## Computed longitudinal speed of sound and bulk modulus of crystals of three elements

Calculations with PBEsol, performed in VASP, yield the longitudinal speed of sound and bulk modulus of the 10 crystals of three elements listed below.

```
crystal          longitudinal speed of sound (km/s)  bulk modulus (GPa)
Hf2CN (P4/mmm)                                 6.40                 275
Si3SnO8 (Immm)                                 9.43                 256
IrWO5 (Amm2)                                   6.45                 225
Ge3PbO8 (Immm)                                 6.45                 192
NbSiAs (P4/nmm)                                6.64                 167
AlGa3S6 (R3)                                   6.03                  97
HgCN2 (R-3m)                                   3.82                  89
Ge2N2O (Cmc2_1)                                5.95                  80
Hg2SeS (P6_3mc)                                3.09                  55
K2BrCl (P4/mmm)                                3.43                  17
```

The bulk modulus ranges from 17 GPa for K2BrCl to 275 GPa for Hf2CN. A higher longitudinal speed of sound goes, as a rule, with a higher bulk modulus. A counterexample is provided by NbSiAs and Hf2CN. The longitudinal speed of sound is 6.64 km/s for NbSiAs and 6.40 km/s for Hf2CN, so that of NbSiAs is higher. The bulk modulus is 167 GPa for NbSiAs and 275 GPa for Hf2CN, so that of NbSiAs is lower.